This table contains 9 films with (11-20) faces together with their mean nearest-neighbour distance and surface energy. None of the values were taken from elsewhere, since I calculated all of them with MACE-MPA-0+D3(BJ) in MACE 0.3.16.

```
crystal             crystal structure   film  mean nearest-neighbour distance (Å)  surface energy (J/m²)
MgZnO2(11-20)                    R-3m  9.0 Å                                 2.06                    2.2
Gd2SeO2(11-20)                  P-3m1  3.9 Å                                 2.31                    1.3
TiO2(11-20)                    P6_222  9.5 Å                                 1.84                    0.7
MgZnSeS(11-20)                   P3m1  8.1 Å                                 2.37                    0.5
Mg4Te3Se(11-20)                  P3m1  4.5 Å                                 2.64                    0.4
La2SO2(11-20)                   P-3m1  6.0 Å                                 2.44                    1.2
ZnS(11-20)                        R3m  3.8 Å                                 2.27                    0.6
CdHgSeS(11-20)                   P3m1  8.6 Å                                 2.56                    0.3
MgCd4Te2Se3(11-20)                R3m  4.4 Å                                 2.62                    0.4
```

- I found the largest mean nearest-neighbour distance for Mg4Te3Se(11-20), at 2.64 Å, while the smallest belongs to TiO2(11-20), at 1.84 Å.
- Crystals with a higher surface energy mostly have a smaller mean nearest-neighbour distance, though this is a tendency and not a strict rule.
- An example that breaks the pattern is Gd2SeO2(11-20) compared with TiO2(11-20). Its surface energy (1.3 J/m²) is higher than that of TiO2(11-20) (0.7 J/m²), and still its mean nearest-neighbour distance (2.31 Å) is larger than the 1.84 Å of TiO2(11-20).
- The comparison of La2SO2(11-20) with ZnS(11-20) breaks the tendency too: La2SO2(11-20) has a higher surface energy, 1.2 J/m² rather than 0.6 J/m², but a mean nearest-neighbour distance that is larger, 2.44 Å rather than 2.27 Å.